The minimum optical phonon frequency, bulk modulus and Young's modulus of crystals that contain tin from calculation

The table lists the minimum optical phonon frequency, bulk modulus and Young's modulus of 13 crystals that contain tin, calculated with PBE+D3 in CP2K. The column for mean atomic mass followed from the composition alone and did not depend on the calculations.

```
crystal	structure	min. optical phonon at Γ (cm⁻¹)	mean atomic mass (u)	bulk modulus (GPa)	Young's modulus (GPa)
SiSnC2	P6_3mc	85.20	42.7	157.71	292.0
Sn4SeS7	P3m1	69.05	64.9	32.85	51.9
GeSn3C2	Imm2	61.35	75.5	81.51	134.8
GaGeSn2	Cm	53.04	94.9	54.27	51.2
Sn2TeSeS2	P3m1	22.99	84.7	29.15	36.0
ZnSnBr6	R3	63.07	82.9	18.32	24.7
SiSnC2	R3m	124.62	42.7	132.52	229.4
Ge9Sn	Imm2	53.12	77.2	53.90	96.5
In2Ag4SnSb	Pmm2	25.20	112.7	64.90	29.6
SnPbCl6	R3	36.40	67.3	12.75	12.8
SnPbBr6	R3	29.49	100.7	13.49	15.1
GeSn2Sb	Cm	29.91	108.0	52.50	54.6
ZnSnSeC	I2_12_12_1	74.48	68.8	77.99	96.0
```

Of the crystals listed, SiSnC2 (R3m) had the highest minimum optical phonon frequency (124.62 cm⁻¹) and Sn2TeSeS2 the lowest (22.99 cm⁻¹). The data showed a general tendency for the mean atomic mass to be lower where the minimum optical phonon frequency was higher. Against this tendency, the minimum optical phonon frequency of ZnSnBr6 (63.07 cm⁻¹) exceeded that of SnPbCl6 (36.40 cm⁻¹), while the mean atomic mass of ZnSnBr6, at 82.9 u, was higher than that of SnPbCl6, at 67.3 u. Averaged over the 4 crystals that contain carbon, the minimum optical phonon frequency was 86.41 cm⁻¹. The remaining crystals averaged 42.47 cm⁻¹.